# Crystals that contain tungsten: calculated density, mean nearest-neighbour distance and formation energy

Below are the density, mean nearest-neighbour distance and formation energy for 13 crystals that contain tungsten. All values come from rVV10 calculations that I ran in the unnamed code.

```
crystal,structure,density (g/cm³),mean nearest-neighbour distance (Å),formation energy (eV/atom)
WSn4S10,P-3m1,4.80,2.583,-0.4689
WMoO6,Pm,6.06,1.791,-2.1759
ZrWSe4,P3m1,6.87,2.654,-0.6932
NbWMo2Se8,Pmm2,7.03,2.580,-0.6056
PtWS4,P2/m,7.12,2.437,-0.4205
WSnTe2Se2,P3m1,7.32,2.810,-0.0556
WMo3Te6Se2,P3m1,7.65,2.705,-0.2189
PtWSe2S2,C2/m,7.80,2.478,-0.2817
WMoSe4,P3m1,7.83,2.589,-0.2989
NbW2MoTe8,P-6m2,8.09,2.786,-0.1177
TaWSe4,P-6m2,8.50,2.603,-0.5848
Re3WTe6Se2,P3m1,9.03,2.688,0.1434
W4Te7Se,Pm,9.09,2.720,-0.0241
```

Re3WTe6Se2 has the highest formation energy in the table, at 0.1434 eV/atom, and WMoO6 the lowest formation energy, at -2.1759 eV/atom. Formation energy and density broadly move together. Most crystals with a higher formation energy also have a higher density. I find that WSnTe2Se2 and TaWSe4 break the tendency. WSnTe2Se2 has the higher formation energy (-0.0556 eV/atom to -0.5848 eV/atom), while its density, 7.32 g/cm³, is lower than that of TaWSe4, 8.50 g/cm³. Mean formation energy: -0.0546 eV/atom for the 5 crystals that contain tellurium, -0.6912 eV/atom for the others.